Crystals of two elements: minimum direct gaps

The minimum direct gaps were calculated for 10 crystals of two elements. The method is HSE03. The program is VASP 6.6.1. All structures had been relaxed with PBE first. That is a different method from the one used here. Mean atomic mass is fixed by the formula. It is not an output of the calculations.

```json
[
  {"crystal": "SiC2 (P3m1)", "minimum direct gap (eV)": 3.737, "mean atomic mass (u)": 17.37},
  {"crystal": "Na3P (P6_3/mmc)", "minimum direct gap (eV)": 0.864, "mean atomic mass (u)": 24.99},
  {"crystal": "TiO2 (Pnma)", "minimum direct gap (eV)": 4.402, "mean atomic mass (u)": 26.62},
  {"crystal": "Si3Ge (P2_1/m)", "minimum direct gap (eV)": 0.720, "mean atomic mass (u)": 39.22},
  {"crystal": "SnO2 (P3_221)", "minimum direct gap (eV)": 3.153, "mean atomic mass (u)": 50.24},
  {"crystal": "BaO2 (I4/mmm)", "minimum direct gap (eV)": 3.606, "mean atomic mass (u)": 56.44},
  {"crystal": "WO3 (P4/nmm)", "minimum direct gap (eV)": 1.418, "mean atomic mass (u)": 57.96},
  {"crystal": "HfO2 (P4_2/nmc)", "minimum direct gap (eV)": 6.086, "mean atomic mass (u)": 70.16},
  {"crystal": "TlCl (Cmcm)", "minimum direct gap (eV)": 3.220, "mean atomic mass (u)": 119.91},
  {"crystal": "Cs3Sb (Fm-3m)", "minimum direct gap (eV)": 1.387, "mean atomic mass (u)": 130.12}
]
```

Knowing the minimum direct gap does not help to predict the mean atomic mass in this set. The largest value of the minimum direct gap is 6.086 eV, for HfO2. The smallest is 0.720 eV, for Si3Ge. Split the table into the 5 crystals that contain oxygen and the rest. The mean minimum direct gap is 3.733 eV for the first group and 1.986 eV for the second.